Computed maximum zone-centre phonon frequency without LO shift, lattice parameter a and density of states at the Fermi level for crystals of space group P3m1

The table below lists the maximum zone-centre phonon frequency without LO shift, lattice parameter a and density of states at the Fermi level of 7 crystals of space group P3m1. I calculated all values with PBEsol in VASP.

| crystal | max. phonon at Γ, no LO shift (cm⁻¹) | a (Å) | DOS at the Fermi level (states/eV per atom) |
|---|---|---|---|
| AlGaAsN | 659.28 | 3.5204 | 0.094 |
| AlGa3P2N2 | 601.37 | 3.5017 | 0.106 |
| CdGeN2 | 818.64 | 3.2793 | 0.124 |
| InBSbN | 851.87 | 3.5979 | 0.157 |
| InTlSbN | 490.84 | 3.4378 | 0.438 |
| AlNiCu | 346.37 | 2.6479 | 0.496 |
| CoNiRu | 275.38 | 2.5578 | 1.483 |

I find the highest density of states at the Fermi level for CoNiRu (1.483 states/eV per atom) and the lowest for AlGaAsN (0.094 states/eV per atom). The density of states at the Fermi level and the lattice parameter a tend to move in opposite directions: where the density of states at the Fermi level is higher, the lattice parameter a is mostly smaller. The tendency does not hold for InBSbN and AlGa3P2N2: although the density of states at the Fermi level of InBSbN (0.157 states/eV per atom) is higher than that of AlGa3P2N2 (0.106 states/eV per atom), the lattice parameter a of InBSbN (3.5979 Å) is larger than that of AlGa3P2N2 (3.5017 Å).

I cannot tell from these calculations whether every crystal here can actually be made. Some of them are known only on paper.